## Band gap, lattice parameter c and lattice parameter b across crystals of space group C222 that contain silicon

Below are 8 crystals of space group C222 that contain silicon. For each one, the table gives band gap, lattice parameter c and lattice parameter b. The values come from r2SCAN+SOC calculations in the unnamed code.

```
crystal,band gap (eV),c (Å),b (Å)
TiV2Si6,0.00,6.3880,7.94
TiNb2Si6,0.00,6.5753,8.27
TiMo2Si6,0.00,6.4574,8.05
TiTa2Si6,0.00,6.5597,8.24
Si2SnO6,4.01,5.8625,9.54
TiSi2O6,4.70,5.8052,9.41
HfSi2O6,5.52,5.9697,9.82
ZrSi2O6,5.59,5.9948,9.91
```

The mean band gap is 4.96 eV for the 4 crystals that contain oxygen, and 0.00 eV for the others. Sort the crystals by lattice parameter b. The band gap then mostly rises along the list. So a larger lattice parameter b tends to go with a larger band gap. The tendency does not hold for Si2SnO6 and TiSi2O6. The lattice parameter b is 9.54 Å for Si2SnO6 and 9.41 Å for TiSi2O6. The band gap is 4.01 eV for Si2SnO6 and 4.70 eV for TiSi2O6, so smaller for Si2SnO6.